### Crystals with the cubic Laves structure: lattice parameter a, shear modulus and elastic constant C44

For 7 crystals with the cubic Laves structure I ran r2SCAN calculations in the unnamed code. The table gives the resulting lattice parameter a, shear modulus and elastic constant C44.

```
crystal  a (Å)  shear modulus (GPa)  C44 (GPa)
BaAl2     8.51                32.65      33.11
SrAl2     8.26                41.04      42.09
CaAl2     7.98                46.79      47.14
ErAl2     7.78                69.63      64.56
NaPt2     7.51                75.93      92.40
NaCu2     7.14                36.58      40.19
ZrCo2     6.84                95.61     108.61
```

Of all entries, ZrCo2 has the highest elastic constant C44 (108.61 GPa) and BaAl2 the lowest (33.11 GPa). I sorted by shear modulus and by elastic constant C44. The two orders are identical. Along the group series CaAl2 47.14 GPa, SrAl2 42.09 GPa, BaAl2 33.11 GPa, the elastic constant C44 falls without a break. Averaged over the 4 crystals that contain aluminium, the elastic constant C44 is 46.73 GPa. For the others it is 80.40 GPa.